Sheets that contain chlorine, electron affinity and band gap

For 13 sheets that contain chlorine I calculated the electron affinity and band gap with r2SCAN+rVV10, using the unnamed code. The results are in the table below.

| crystal | form | electron affinity (eV) | band gap (eV) |
|---|---|---|---|
| NiHgCl4 | single layer | 5.07 | 2.43 |
| CrCl3 | single layer | 4.81 | 2.60 |
| CrClO | single layer | 4.79 | 1.65 |
| MgCl2 | single layer | 1.61 | 7.03 |
| MgNiCl4 | single layer | 5.06 | 2.56 |
| Sc2CCl2 | 2 layers | 5.03 | 1.13 |
| CdNiCl4 | single layer | 5.08 | 2.58 |
| ZnCl2 | single layer | 2.82 | 5.34 |
| NiCl2 | single layer | 4.92 | 2.34 |
| MnCl3 | 2 layers | 6.46 | 0.52 |
| CoCl2 | single layer | 5.34 | 1.53 |
| MnNiCl4 | single layer | 5.10 | 1.60 |
| LiBiBr2Cl2 | 2 layers | 3.83 | 3.21 |

Band gap ranges from 0.52 eV for MnCl3 up to 7.03 eV for MgCl2. Where the band gap is larger, the electron affinity is usually smaller. CdNiCl4 does not fit the trend. Compared with CrClO, its band gap is larger (2.58 eV against 1.65 eV), while its electron affinity is larger (5.08 eV against 4.79 eV).